### A table of effective electron mass, mean nearest-neighbour distance, effective hole mass and band gap for crystals of 5 elements

Each of the 15 crystals of 5 elements in this table has its effective electron mass, mean nearest-neighbour distance, effective hole mass and band gap from a PBEsol calculation run in VASP 6.6.1.

| crystal | electron mass (mₑ) | mean nearest-neighbour distance (Å) | hole mass (mₑ) | band gap (eV) |
|---|---|---|---|---|
| KBe2BCl2O3 (R32) | 0.5 | 1.7759 | 1.96 | 5.654 |
| Zr2Hf4SiGeO16 (P-4m2) | 0.5 | 1.8632 | 2.91 | 3.810 |
| CsRbLiInCl6 (R3m) | 0.7 | 2.7309 | 1.53 | 3.338 |
| Mg2ZnCdW4O16 (C2) | 2.1 | 1.8890 | 2.31 | 3.095 |
| Zn2Cd2Ge3SnO12 (R3) | 0.2 | 1.9554 | 3.11 | 1.632 |
| HfW2SnN4O4 (Cm) | 1.0 | 1.9274 | 2.50 | 1.461 |
| Mg5HgTeSe4S (Cm) | 0.2 | 2.5602 | 0.41 | 1.316 |
| ZnHgSiSe2S2 (C2) | 0.2 | 2.2853 | 0.35 | 1.007 |
| Y2Al4GaInN8 (C2/m) | 0.2 | 2.1118 | 0.51 | 0.818 |
| Al5GaAsPN4 (P3) | 0.2 | 1.9804 | 0.53 | 0.550 |
| BaSr2Al3Si3H3 (R3) | 0.3 | 2.1238 | 0.77 | 0.496 |
| ZrCdAu6SeS5 (P1) | 0.3 | 2.3826 | 1.55 | 0.473 |
| Cs2AgAuBr3Cl3 (Fmm2) | 0.2 | 2.6595 | 0.25 | 0.435 |
| Cs2InAgBr2Cl4 (I4/mmm) | 0.2 | 2.8114 | 0.52 | 0.423 |
| Ba3SrTaNbS9 (P3m1) | 0.3 | 2.5795 | 0.70 | 0.404 |

As a rule, though not without exceptions, the band gap is smaller where the mean nearest-neighbour distance is larger. CsRbLiInCl6 and Al5GaAsPN4 do not fit the pattern. The mean nearest-neighbour distance of CsRbLiInCl6, 2.7309 Å, is larger than that of Al5GaAsPN4, 1.9804 Å, but its band gap is larger: 3.338 eV versus 0.550 eV. Whether every crystal here can actually be made is a question these calculations cannot answer, and some are known only on paper.